**Maximum atomic spin moment and maximum gap near the Fermi level across point defects in crystals that contain silicon**

For 10 point defects in crystals that contain silicon, maximum atomic spin moment and maximum gap near the Fermi level were calculated with WC in Quantum ESPRESSO and are tabulated below. The calculations use structures previously relaxed with r2SCAN.

| crystal | crystal structure | defect | max. spin moment of an atom (μB) | max. gap near the Fermi level (eV) |
|---|---|---|---|---|
| SiGe3Sn2N8 | R3m | Ge vacancy, cell of 27 atoms | 0.50 | 0.2 |
| HfSi2Ge2SnN8 | P1 | Ge vacancy (site 1 of 2), cell of 27 atoms | 0.39 | 0.9 |
| SiC | wurtzite | V-doped, cell of 36 atoms | 0.72 | 1.2 |
| AlAgSiO4 | I-4 | Ga-doped, cell of 35 atoms | 0.10 | 2.1 |
| Zn2SiO4 | I-42d | In-doped, cell of 28 atoms | 0.12 | 2.1 |
| KAlSiO4 | P6_3 | Sb-doped, cell of 42 atoms | 0.16 | 2.3 |
| Si2GeN4 | P2_1/m | C-doped, cell of 28 atoms | 0.37 | 2.4 |
| Si3N4 | Fd-3m | 3.12% C | 0.27 | 2.5 |
| Zr3SiO8 | P-43m | Zr vacancy, cell of 47 atoms | 0.53 | 3.2 |
| Si3GeO8 | C2 | Ga-doped, cell of 24 atoms | 0.13 | 4.5 |

Ga-doped Si3GeO8 has the largest maximum gap near the Fermi level (4.5 eV), the Ge vacancy in SiGe3Sn2N8 the smallest (0.2 eV). No clear trend links the maximum atomic spin moment to the maximum gap near the Fermi level for these crystals. A mean maximum gap near the Fermi level of 2.8 eV holds for the 5 crystals that contain oxygen, compared with 1.4 eV for the others.